### Calculated surface energy and mean nearest-neighbour distance of films with (110) faces

For 11 films with (110) faces, we calculated the surface energy and mean nearest-neighbour distance with MACE-MPA-0, using MACE 0.3.16. The results are collected in the table below.

```
crystal       crystal structure    film  surface energy (J/m²)  mean nearest-neighbour distance (Å)
HfSiO4(110)               F-43m  11.6 Å                   1.43                               1.6786
MgO(110)              rock salt  10.4 Å                   1.99                               2.0704
HfTaC2(110)              P4/mmm   6.8 Å                   1.96                               2.2293
GaAs(110)           zinc blende   8.0 Å                   0.56                               2.4681
SrSi2(110)             I4_1/amd  14.0 Å                   0.67                               2.6015
Ti4CuAg(110)             P4/mmm   4.1 Å                   1.53                               2.6221
FeNiPt2(110)             P4/mmm   5.8 Å                   2.05                               2.6334
AuW(110)              CsCl type  13.6 Å                  −0.08                               2.7330
MnAlAu2(110)            Heusler   4.5 Å                   0.84                               2.7425
PdPt(110)                P4/mmm  17.5 Å                   1.92                               2.7617
CeS(110)              rock salt   7.9 Å                   1.09                               2.8024
```

For these crystals, knowing the mean nearest-neighbour distance says little about the surface energy. The values of the mean nearest-neighbour distance span a range between HfSiO4(110), at 1.6786 Å, and CeS(110), at 2.8024 Å.